# Crystals of space group I4/m that contain oxygen: calculated maximum atomic spin moment and lattice parameter c

Using VASP with LDA, I calculated the maximum atomic spin moment and lattice parameter c of 8 crystals of space group I4/m that contain oxygen, as listed below.

| crystal | max. spin moment of an atom (μB) | c (Å) |
|---|---|---|
| MnAlBi2O6 | 3.356 | 8.00 |
| Sr2NiWO6 | 1.523 | 7.84 |
| AlFeBi2O6 | 0.860 | 7.60 |
| Sr2CuWO6 | 0.433 | 8.46 |
| Sr2CoWO6 | 0.916 | 7.85 |
| AlRuBi2O6 | 0.615 | 7.78 |
| Sr2HfRuO6 | 1.334 | 7.98 |
| Sr2RuPbO6 | 1.477 | 8.38 |

The lattice parameter c ranged from 7.60 Å for AlFeBi2O6 up to 8.46 Å for Sr2CuWO6. The lattice parameter c did not follow the maximum atomic spin moment in any clear way here. Averaged over the 5 crystals that contain strontium, the lattice parameter c was 8.10 Å. For the others the mean was 7.79 Å.